### Table of formation energy, density and volume per atom for crystals of space group Pm

Calculations with PBE in the unnamed code were carried out for 10 crystals of space group Pm, and the resulting formation energy, density and volume per atom are collected below. The mean atomic mass follows directly from the formula of each crystal and is not a calculated result.

```
crystal,formation energy (eV/atom),density (g/cm³),mean atomic mass (u),volume per atom (Å³)
Ge3PbTe2SeS,-0.22,6.017,98.9,27.3
AlIn5Sb4AsN,0.00,5.402,98.1,30.2
Pd3PtSi3Ge,-0.54,8.966,83.9,15.5
Hf4GeSnN8,-0.88,7.730,72.7,15.6
Ni2PdRuSi2Ge2,-0.43,7.811,65.8,14.0
Co3PdSiGe,-0.27,8.739,64.0,12.2
Ni7IrSi6Ge2,-0.47,7.367,57.3,12.9
Ni4Si3Ge,-0.45,6.452,49.0,12.6
TiV4RuW2O20,-2.09,3.878,37.2,15.9
CsRbP2H4O8,-1.82,2.881,25.8,14.9
```

The highest formation energy in the table is found for AlIn5Sb4AsN (0.00 eV/atom), the lowest for TiV4RuW2O20 (-2.09 eV/atom). Crystals with a higher formation energy tend to have a higher mean atomic mass as well, though not without exceptions. One departure from this is found for Co3PdSiGe compared with Pd3PtSi3Ge. The formation energy is higher for Co3PdSiGe (-0.27 eV/atom against -0.54 eV/atom), but the mean atomic mass is lower (64.0 u against 83.9 u).

With PBE, volumes are usually found slightly larger than measured, so the densities are slightly too low.